Table: Young's modulus, lattice parameter a and bulk modulus for crystals of space group P-43m

Runs with PBEsol+D3(BJ) in VASP give the Young's modulus, lattice parameter a and bulk modulus of 8 crystals of space group P-43m shown below.

```
crystal,Young's modulus (GPa),a (Å),bulk modulus (GPa)
Al4AsP3,113.3,5.477,87.6
Al4As3P,105.3,5.579,80.3
Ga4SbAs3,101.6,5.718,70.1
Al4SbAs3,92.9,5.750,71.0
In4SbAs3,61.4,6.136,56.2
ZnCd3S4,54.5,5.658,70.8
ZnCd3Se4,46.3,5.913,59.9
ZnCd3Te4,42.6,6.307,48.8
```

As a rule, where the lattice parameter a is larger, the bulk modulus is lower. Compare Al4SbAs3 with Ga4SbAs3: the lattice parameter a of Al4SbAs3 is larger at 5.750 Å (against 5.718 Å), but its bulk modulus of 71.0 GPa is higher than the 70.1 GPa of Ga4SbAs3. The highest bulk modulus belongs to Al4AsP3 (87.6 GPa), the lowest to ZnCd3Te4 (48.8 GPa).